**A table of mean nearest-neighbour distance and surface energy for films that contain iridium**

The following table collects mean nearest-neighbour distance and surface energy for 16 films that contain iridium. These are calculated values, obtained with PET-OMat-S using UPET.

| crystal | crystal structure | film | mean nearest-neighbour distance (Å) | surface energy (J/m²) |
|---|---|---|---|---|
| CoIr2(100) | Immm | 5.3 Å | 2.507 | 2.666 |
| Co3Ir2(001) | Immm | 19.4 Å | 2.470 | 2.581 |
| Ni3Ir(11-20) | R-3m | 5.2 Å | 2.401 | 2.432 |
| Co2Ir(001) | C2/c | 8.3 Å | 2.521 | 2.103 |
| Pt3Ir(110) | P4/mmm | 7.9 Å | 2.696 | 2.052 |
| NiIr2(0001) | CdI2 type | 6.4 Å | 2.544 | 1.991 |
| AlIr(110) | CsCl type | 10.6 Å | 2.560 | 1.799 |
| Al6CoIr5(010) | Cmmm | 19.1 Å | 2.536 | 1.754 |
| LaIr2Si2(100) | P4/nmm | 4.2 Å | 2.493 | 1.410 |
| TiIrSi2(010) | Pmc2_1 | 4.7 Å | 2.435 | 1.368 |
| CoIrSiGe(100) | P2_1 | 4.6 Å | 2.330 | 1.264 |
| Al5Cu3Ir(010) | Imm2 | 13.0 Å | 2.504 | 1.115 |
| CoIrSi4(101) | P4/mmm | 9.6 Å | 2.334 | 1.094 |
| IrSn(10-10) | NiAs type | 13.8 Å | 2.687 | 1.084 |
| ZnRhIrGe(110) | F-43m | 8.6 Å | 2.562 | 1.026 |
| GaNiIrBi(100) | Pmn2_1 | 7.8 Å | 2.515 | 0.795 |

Among the crystals in the table, Pt3Ir(110) has the largest mean nearest-neighbour distance (2.696 Å), and CoIrSiGe(100) has the smallest mean nearest-neighbour distance (2.330 Å). If we compare the surface energy with the mean nearest-neighbour distance, no clear pattern appears in this set of crystals.